# Calculated values of volume per atom and density for crystals that contain lead

Calculations with CHGNet 0.3.0 in the chgnet package gave the volume per atom and density of 16 crystals that contain lead, which are listed in the table.

```
crystal    structure  volume per atom (Å³)  density (g/cm³)
HfPb       CsCl type                  23.5            13.60
KNaPbN2        P-4m2                  20.9             4.72
CdPbS2          P3m1                  29.9             5.33
SnPbTe2         R-3m                  34.1             7.07
LuNbPb2O6     P4/mmm                  14.7             8.81
GePbB2O6         R-3                  11.5             5.72
Ba2SnPbO6      Fm-3m                  15.7             7.37
SnPbO3          Amm2                  14.3             8.65
TaPbNO2       P4/mmm                  13.6            10.60
SnPbTeSe         R3m                  31.3             7.06
PbTe       NiAs type                  35.6             7.82
MgPbTeSe        P3m1                  34.2             5.32
ZnPbTe2         R-3m                  29.4             7.45
ZrTi2PbO6        R32                  12.2             6.68
MgPb2TeO6      Fm-3m                  13.2             8.36
SiPb       rock salt                  26.6             7.35
```

Sorting by the volume per atom did not bring the density into any clear order here. The density equals the mean atomic mass divided by the volume per atom. With mass in u and volume in Å³, multiplying by 1.6605 gave g/cm³. HfPb had the highest density, at 13.60 g/cm³, and KNaPbN2 the lowest, at 4.72 g/cm³.